### Shear modulus and Poisson's ratio across a set of crystals that contain arsenic

We start from 9 crystals that contain arsenic. For each of them the table gives the shear modulus and Poisson's ratio, calculated at the MACE-MPA-0 level with MACE 0.3.16.

```
crystal             shear modulus (GPa)  Poisson's ratio
NbAs2 (C2/m)                       75.5           0.2730
PtAs2 (Pa-3)                       71.4           0.2839
Al3AsN2 (Cmc2_1)                   57.8           0.3246
GaB5Sb2As4 (Cm)                    46.6           0.3130
CsAsO2 (P6_3/mmc)                  36.6           0.2753
Al3In2As2P3 (Cm)                   34.4           0.3070
YAsO3 (R3m)                        21.7           0.3614
GaIn2SbAs2 (P-3m1)                 20.7           0.3367
HgSiAsN (P3m1)                     17.3           0.4064
```

Crystals with a higher Poisson's ratio mostly have a lower shear modulus, although this is a tendency rather than a strict rule. A counterexample is found in Al3AsN2 and CsAsO2: 0.3246 against 0.2753 in Poisson's ratio, so Al3AsN2 has the higher Poisson's ratio, but 57.8 GPa against 36.6 GPa in shear modulus, so its shear modulus is higher. Although NbAs2 and CsAsO2 agree closely in Poisson's ratio (0.2730 and 0.2753), the shear modulus of NbAs2 is 75.5 GPa and that of CsAsO2 is 36.6 GPa. The Poisson's ratio is highest for HgSiAsN, at 0.4064, and lowest for NbAs2, at 0.2730.